Results for crystals of space group I4/mcm (elastic constant C11, longitudinal speed of sound, elastic constant C13 and elastic constant C12)

For this table I ran the unnamed code with PBEsol on 10 crystals of space group I4/mcm and took their elastic constant C11, longitudinal speed of sound, elastic constant C13 and elastic constant C12 from the output.

```
crystal  C11 (GPa)  longitudinal speed of sound (km/s)  C13 (GPa)  C12 (GPa)
Ta2Pt       385.72                               4.738     138.17     220.83
SrB2C2      384.10                               8.309      25.36     196.55
V2Co        325.31                               6.624     147.64     191.56
Nb2Ni       297.49                               5.768     145.96     180.93
In2Rh       137.74                               3.990      54.51      97.34
RuSn2       235.30                               4.850      89.52      89.34
Th2AlH4     181.91                               4.637      57.80      68.46
CoPb2       160.36                               3.259      57.98      50.97
InTlTe2      40.30                               2.500      16.52      17.53
RbInS2       45.40                               3.266       8.12       9.30
```

I get the highest longitudinal speed of sound for SrB2C2 (8.309 km/s) and the lowest longitudinal speed of sound for InTlTe2 (2.500 km/s). Where the longitudinal speed of sound is higher, the elastic constant C11 is mostly higher as well. Compare V2Co with Ta2Pt. The longitudinal speed of sound of V2Co is 6.624 km/s, that of Ta2Pt 4.738 km/s, but the elastic constant C11 of V2Co, 325.31 GPa, is lower than that of Ta2Pt, 385.72 GPa. The 3 crystals that contain indium have a mean longitudinal speed of sound of 3.252 km/s. For the others it is 5.455 km/s.